Density, volume per atom and formation energy across a set of crystals that contain silicon

None of the values in this table are measured. The density, volume per atom and formation energy of these 7 crystals that contain silicon come from PBE calculations carried out in GPAW 26.7.0. Do not confuse the mean atomic mass with the calculated values. It is taken from the formula.

```
crystal               density (g/cm³)  volume per atom (Å³)  formation energy (eV/atom)  mean atomic mass (u)
Si3Sn5 (P-43m)                  4.712                29.860                        0.14                    85
Ru4SiGe (P-6)                   9.885                14.138                       -0.12                    84
HfMoSi4 (Cmme)                  7.146                14.979                       -0.38                    64
ZrHf2TiCu4Si8 (I4mm)            6.699                15.103                       -0.47                    61
VNi3Si8 (Cmmm)                  4.467                13.994                       -0.22                    38
SiGeO4 (F-43m)                  2.325                19.610                       -2.04                    27
Si7C (R3)                       2.705                16.009                        0.27                    26
```

As a rule, the crystals with a higher density also have a higher mean atomic mass, though the rule is not strict. HfMoSi4 and Si3Sn5 run against this: HfMoSi4 has the higher density (7.146 g/cm³ against 4.712 g/cm³), yet its mean atomic mass is lower (64 u against 85 u). Although the atoms of Si3Sn5 are heavier than those of HfMoSi4, Si3Sn5 is the less dense of the two. This comes from the volume per atom: 29.860 Å³ for Si3Sn5 against 14.979 Å³ for HfMoSi4. Since density is mass per volume, the larger volume outweighs the larger mass. The density runs from 2.325 g/cm³ for SiGeO4 up to 9.885 g/cm³ for Ru4SiGe.